Listed here are 10 crystals that contain gold with their maximum zone-centre phonon frequency without LO shift, minimum optical phonon frequency and formation energy, each obtained from a PBEsol calculation in SIESTA.

<table>
<tr><th>crystal</th><th>max. phonon at Γ, no LO shift (cm⁻¹)</th><th>min. optical phonon at Γ (cm⁻¹)</th><th>formation energy (eV/atom)</th></tr>
<tr><td>ScGa2Au (Heusler)</td><td>226.9</td><td>104.76</td><td>-0.456</td></tr>
<tr><td>Li2AuGe (F-43m)</td><td>400.2</td><td>148.18</td><td>-0.511</td></tr>
<tr><td>Li2AuSb (F-43m)</td><td>336.9</td><td>106.83</td><td>-0.537</td></tr>
<tr><td>Cu2Au (CdI2 type)</td><td>253.6</td><td>70.07</td><td>0.085</td></tr>
<tr><td>NaAu (Fd-3m)</td><td>224.7</td><td>85.22</td><td>-0.219</td></tr>
<tr><td>GaAuTe2 (R-3m)</td><td>144.6</td><td>60.97</td><td>-0.078</td></tr>
<tr><td>Au3Pd4Sn2 (P-3m1)</td><td>189.6</td><td>46.50</td><td>0.094</td></tr>
<tr><td>CdAu2SiS4 (I-42m)</td><td>482.1</td><td>-32.73</td><td>-0.296</td></tr>
<tr><td>CaAuBi (half-Heusler)</td><td>173.3</td><td>97.18</td><td>-0.707</td></tr>
<tr><td>ScAg2Au (Heusler)</td><td>212.8</td><td>122.23</td><td>-0.342</td></tr>
</table>

Where the minimum optical phonon frequency is higher, the formation energy is usually lower. For Cu2Au and CdAu2SiS4, things go the other way: Cu2Au leads in minimum optical phonon frequency with 70.07 cm⁻¹ against -32.73 cm⁻¹, but its formation energy is higher, at 0.085 eV/atom compared with -0.296 eV/atom. One more exception appears for ScAg2Au and CaAuBi. Even though ScAg2Au has the higher minimum optical phonon frequency, 122.23 cm⁻¹ versus 97.18 cm⁻¹ for CaAuBi, the formation energy of ScAg2Au is higher, with -0.342 eV/atom versus -0.707 eV/atom. For formation energy, the range runs from -0.707 eV/atom for CaAuBi up to 0.094 eV/atom for Au3Pd4Sn2. As a reminder for reading the phonon table: a negative entry marks an imaginary frequency, which shows that the structure is not stable in this form.